# Calculated shear modulus, elastic constant C11 and maximum zone-centre phonon frequency without LO shift for crystals that contain tin

The table lists shear modulus, elastic constant C11 and maximum zone-centre phonon frequency without LO shift for 12 crystals that contain tin, calculated at the PET-OMat-S+D3(BJ) level with UPET 0.3.1.

| crystal | structure | shear modulus (GPa) | C11 (GPa) | max. phonon at Γ, no LO shift (cm⁻¹) |
|---|---|---|---|---|
| Si7SnC8 | P3m1 | 160 | 435 | 920.2 |
| VSnS4 | P3m1 | 20 | 116 | 381.5 |
| Sn3N4 | P31c | 42 | 163 | 749.9 |
| SnC | zinc blende | 90 | 207 | 558.1 |
| ZrHfSnS6 | P3m1 | 27 | 137 | 360.6 |
| TiSn3SeS7 | P3m1 | 20 | 128 | 365.5 |
| Si3Ge6Sn5 | R3m | 33 | 99 | 368.6 |
| MgSnN2 | P3m1 | 60 | 221 | 645.5 |
| Li2CdSnS4 | I-42m | 16 | 60 | 402.1 |
| TiSn2Se3S3 | P3m1 | 21 | 111 | 335.0 |
| SnS2 | CdI2 type | 23 | 134 | 336.0 |
| MgCdSn2P4 | I-4 | 29 | 85 | 370.8 |

As a rule, though not strictly, elastic constants C11 and shear moduli rise together in this table. Compare TiSn3SeS7 with MgCdSn2P4: the elastic constant C11 is 128 GPa against 85 GPa, while the shear modulus is 20 GPa against 29 GPa, so the shear modulus of TiSn3SeS7 is lower despite its higher elastic constant C11.

The elastic constant C11 of Si7SnC8, 435 GPa, is the highest elastic constant C11 listed, while that of Li2CdSnS4, 60 GPa, is the lowest elastic constant C11. The 6 crystals that contain sulfur have a mean elastic constant C11 of 114 GPa, the others one of 202 GPa.